### Computed formation energy and lattice parameter a across crystals of space group Pmm2 that contain phosphorus

Calculated values of formation energy and lattice parameter a are given for 10 crystals of space group Pmm2 that contain phosphorus. The calculations used PET-OMat-S in UPET 0.3.1.

```
crystal    formation energy (eV/atom)   a (Å)
VMo3P4                          -0.71  3.2061
Ta3NbP4                         -0.94  3.3209
Nb4AsP3                         -0.90  3.3768
AlBSbP                           0.09  3.4620
Al6As4PN                        -0.53  3.8694
Ga6As4PN                        -0.27  3.9016
Al4SbAs2P                       -0.40  4.0960
AlTlAsP                         -0.16  4.1370
GaTlAsP                         -0.07  4.1414
InTlAsP                         -0.03  4.3415
```

Of all the entries, InTlAsP has the largest lattice parameter a, at 4.3415 Å. The smallest lattice parameter a, 3.2061 Å, is found for VMo3P4. Where the formation energy is higher, the lattice parameter a is mostly larger too. AlBSbP and Al4SbAs2P run against this: AlBSbP has the higher formation energy (0.09 eV/atom against -0.40 eV/atom), yet its lattice parameter a is smaller, 3.4620 Å against 4.0960 Å.

Not all of these crystals need be makeable, as calculations of this kind do not show that, and some exist only on paper.